The values in the following table are the Poisson's ratio, density and elastic constant C12 of 7 crystals of space group R3m. I obtained them from PET-OMAD-S calculations carried out in UPET.

```
crystal,Poisson's ratio,density (g/cm³),C12 (GPa)
InAuP2,0.43,6.81,70.62
GaBP2,0.25,3.80,60.55
Mg2ZnCd2Te5,0.35,4.98,30.29
Ga3In2As2P3,0.28,4.87,42.88
Ga4InN5,0.28,6.32,104.59
KBrO3,0.18,3.30,13.65
B5As2P3,0.18,3.98,69.63
```

Where one crystal has a higher density than another, its Poisson's ratio is usually higher too. Compare Ga4InN5 and Mg2ZnCd2Te5. Although the density of Ga4InN5 (6.32 g/cm³) is higher than that of Mg2ZnCd2Te5 (4.98 g/cm³), the Poisson's ratio of Ga4InN5 (0.28) is lower than that of Mg2ZnCd2Te5 (0.35). A mean Poisson's ratio of 0.33 for the 3 crystals that contain indium stands against a mean of 0.24 for all others.